**Bulk modulus, elastic constant C11, volume per atom and Young's modulus of crystals of space group F-43m**

The table below collects the bulk modulus, elastic constant C11, volume per atom and Young's modulus for 7 crystals of space group F-43m, computed with PBEsol in SIESTA.

| crystal | bulk modulus (GPa) | C11 (GPa) | volume per atom (Å³) | Young's modulus (GPa) |
|---|---|---|---|---|
| ZnSO4 | 80 | 83.23 | 19.86 | 16.7 |
| SnSiO4 | 101 | 110.83 | 23.00 | 43.8 |
| HfSiO4 | 111 | 130.49 | 23.07 | 60.9 |
| Li2AgGe | 65 | 82.38 | 14.91 | 87.1 |
| Li2GaAu | 73 | 90.23 | 14.62 | 87.4 |
| Zn4WO7 | 162 | 188.95 | 12.99 | 102.8 |
| TiAlFeCo | 220 | 399.36 | 11.87 | 349.2 |

On the whole, Young's modulus and volume per atom pull in opposite directions, in the sense that crystals whose Young's modulus is higher mostly have a smaller volume per atom. Take HfSiO4 and ZnSO4, though. The Young's modulus of HfSiO4 is higher, 60.9 GPa to 16.7 GPa, but its volume per atom, at 23.07 Å³, is larger than the 19.86 Å³ of ZnSO4. Nothing in the table has a volume per atom above that of HfSiO4, 23.07 Å³, or below that of TiAlFeCo, 11.87 Å³. Split the table into the 4 crystals that contain oxygen and the others, and the mean volume per atom is 19.73 Å³ for the first group and 13.80 Å³ for the second.